For 15 crystals of space group P4/nmm that contain oxygen, the following table gives the mean nearest-neighbour distance and band gap. All values were calculated with LDA, using SIESTA.

```
crystal  mean nearest-neighbour distance (Å)  band gap (eV)
GeSnO2                                 2.150           0.53
Sb2PBrO                                2.581           0.00
Sb2PIO                                 2.596           0.00
YIO                                    2.577           3.25
BiBrO                                  2.607           1.95
SrO                                    2.420           3.76
SbBrO                                  2.539           1.29
HfWO4                                  2.124           0.00
CuSnO2                                 2.004           0.00
CdSn2O3                                2.219           0.00
MgPbO2                                 2.154           1.68
SnO                                    2.231           0.00
MgSn2O3                                2.151           0.96
MoO3                                   1.808           0.00
LiHO                                   1.299           4.18
```

Knowing the mean nearest-neighbour distance of a crystal in this table tells us little about its band gap. Among the crystals listed, 5 contain tin. Their band gap averages 0.30 eV, compared with 1.61 eV for the others.